In the table, 7 crystals that contain bromine are given with their density and volume per atom, which were obtained from HSE06 calculations in VASP. The mean atomic mass is not a calculated result but follows from the formula.

```
crystal    structure  mean atomic mass (u)  density (g/cm³)  volume per atom (Å³)
KBr      zinc blende                    60            1.941                 50.90
RbBr     zinc blende                    83            2.370                 57.94
CsBr     zinc blende                   106            2.579                 68.51
KBr        rock salt                    60            2.664                 37.09
KBr        CsCl type                    60            3.051                 32.38
RbBr       rock salt                    83            3.218                 42.66
BeBr2      CdI2 type                    56            4.369                 21.39
```

A tendency can be seen for the volume per atom to be larger in crystals whose mean atomic mass is higher. An exception is found for RbBr (rock salt) and KBr (zinc blende): the mean atomic mass of RbBr (rock salt) is higher (83 u against 60 u), yet its volume per atom is smaller (42.66 Å³ against 50.90 Å³). A steady rise in volume per atom is seen down the group: KBr (zinc blende) 50.90 Å³, RbBr (zinc blende) 57.94 Å³, CsBr 68.51 Å³.